Using revPBE in Quantum ESPRESSO 7.5, the effective electron mass and band gap were calculated for 6 crystals of three elements, and the results are tabulated below. Each structure had first been relaxed with PBEsol.

```
crystal           electron mass (mₑ)  band gap (eV)
TiSiO4 (Cmmm)                   0.86           1.16
CaSO4 (Cmcm)                    0.55           6.49
Na2SiO3 (Cmc2_1)                0.48           4.27
BaPTe3 (P2_1/c)                 0.48           1.00
Tl2SnSe3 (P-1)                  0.28           0.70
Pb6TeSe5 (P-6m2)                0.22           0.89
```

CaSO4 has the largest band gap (6.49 eV), while Tl2SnSe3 has the smallest band gap (0.70 eV). On the whole, the effective electron mass rises with the band gap. Compare CaSO4 with TiSiO4: the band gap is 6.49 eV against 1.16 eV, so larger for CaSO4, while the effective electron mass of CaSO4 is smaller, 0.55 mₑ against 0.86 mₑ. The mean band gap is 3.97 eV over the 3 crystals that contain oxygen and 0.86 eV over the remainder. revPBE tends to give band gaps below the measured values.